The table lists density and minimum optical phonon frequency for 10 crystals of four elements. All values were calculated with PET-MAD-S 1.6+D3(BJ) in UPET 0.3.1.

\begin{tabular}{lrrr}
\hline
crystal & structure & density (g/cm³) & min. optical phonon at Γ (cm⁻¹) \\
\hline
Al2Se2BrCl & Pmm2 & 4.021 & 87.44 \\
MgScS2I & I-4m2 & 3.277 & 60.98 \\
Al6SbAsP4 & Pm & 3.046 & 58.65 \\
SrCaSbI & P4/mmm & 4.448 & 48.38 \\
Al2Ga2InSb5 & Cm & 5.113 & 41.85 \\
Bi4Te2Se3S & C2/m & 7.484 & 37.25 \\
Mo4TeSeS6 & Pm & 5.690 & 29.14 \\
LiAuIBr & P3m1 & 5.934 & -36.87 \\
Ba2YNbO6 & Fm-3m & 6.122 & -88.65 \\
ScAlInN3 & I4mm & 5.904 & -145.22 \\
\hline
\end{tabular}

As a rule, the density is lower in crystals whose minimum optical phonon frequency is higher. The tendency does not hold for every pair. For Bi4Te2Se3S, the minimum optical phonon frequency is higher than for ScAlInN3 (37.25 cm⁻¹ and -145.22 cm⁻¹), but the density is higher (7.484 g/cm³ and 5.904 g/cm³).

The comparison of Al2Se2BrCl with Al6SbAsP4 gives another exception. Al2Se2BrCl reaches the higher minimum optical phonon frequency of the two, with 87.44 cm⁻¹ for Al2Se2BrCl and 58.65 cm⁻¹ for Al6SbAsP4. For density, the value of Al2Se2BrCl is higher, with 4.021 g/cm³ for Al2Se2BrCl and 3.046 g/cm³ for Al6SbAsP4. The 3 crystals that contain antimony have a mean density of 4.202 g/cm³. The other crystals have a mean density of 5.490 g/cm³. The highest density in the table is that of Bi4Te2Se3S, 7.484 g/cm³. The lowest is that of Al6SbAsP4, 3.046 g/cm³.

An imaginary phonon frequency is reported here with a negative sign. Such a frequency marks the structure as unstable in this form.